Results for crystals of two elements: Drude plasma energy, elastic constant C11 and product of resistivity and mean free path

Runs in the unnamed plane-wave code with r2SCAN gave the Drude plasma energy, elastic constant C11 and product of resistivity and mean free path of the 7 crystals of two elements listed in the table.

| crystal | structure | Drude plasma energy (eV) | C11 (GPa) | resistivity × mean free path (×10⁻¹⁶ Ω m²) |
|---|---|---|---|---|
| LiZn | Fd-3m | 8.06 | 65 | 8.5 |
| LiCu2 | P6/mmm | 7.90 | 155 | 8.3 |
| NiIr3 | P4/mmm | 7.75 | 624 | 4.9 |
| AuPt | R-3m | 7.08 | 314 | 8.2 |
| Ta2Mo3 | R-3m | 6.25 | 382 | 9.8 |
| TiAl | P4/mmm | 4.98 | 213 | 9.2 |
| VN | WC type | 1.59 | 672 | 65.9 |

In most cases, a crystal with a higher elastic constant C11 showed a lower Drude plasma energy. NiIr3 and TiAl were one exception. Although NiIr3 had the higher elastic constant C11 (624 GPa, against 213 GPa for TiAl), its Drude plasma energy of 7.75 eV was higher than the 4.98 eV of TiAl.